### Progress table: Debye temperature, Young's modulus and band gap of crystals that contain aluminium

The table below lists the Debye temperature, Young's modulus and band gap I have calculated so far for 18 crystals that contain aluminium, using AM05 in SIESTA. The band gaps here come from AM05, which usually gives values smaller than measured ones.

```
crystal       structure  elastic Debye temperature (K)  Young's modulus (GPa)  band gap (eV)
AlN            wurtzite                            915                    298            4.2
Ba2TaAlO6         Fm-3m                            538                    271            3.6
Ba2NbAlO6         Fm-3m                            591                    277            3.0
LiAl5S8           F-43m                            490                    101            2.1
AlInO3              R3m                            581                    224            2.0
AlP         zinc blende                            537                    117            1.5
Al4AsP3           P-4m2                            487                    113            1.3
AlSb           wurtzite                            284                     74            1.1
Al5AuS8           F-43m                            387                     94            1.0
ScAlN2             R-3m                            963                    401            0.7
AlIn2Cu3O6         C2/m                            381                    114            0.6
YAlN2              R-3m                            666                    273            0.6
GaAlSb2             R3m                            273                     78            0.4
AlGaInAs3          P3m1                            308                     90            0.3
AlGaIn2As4        P-42m                            289                     85            0.2
LiAl              Fd-3m                            614                     94            0.0
AlRh          CsCl type                            497                    264            0.0
AlNi               R-3m                            503                    185            0.0
```

On the whole, a higher Young's modulus is mostly found in the crystals whose Debye temperature is higher. The trend does not hold for LiAl and AlRh. Although the Debye temperature of LiAl is higher (614 K compared with 497 K), its Young's modulus of 94 GPa is lower than the 264 GPa of AlRh. Among the crystals that contain nitrogen, 3 in all, the Debye temperature averages 848 K, against 451 K for the others.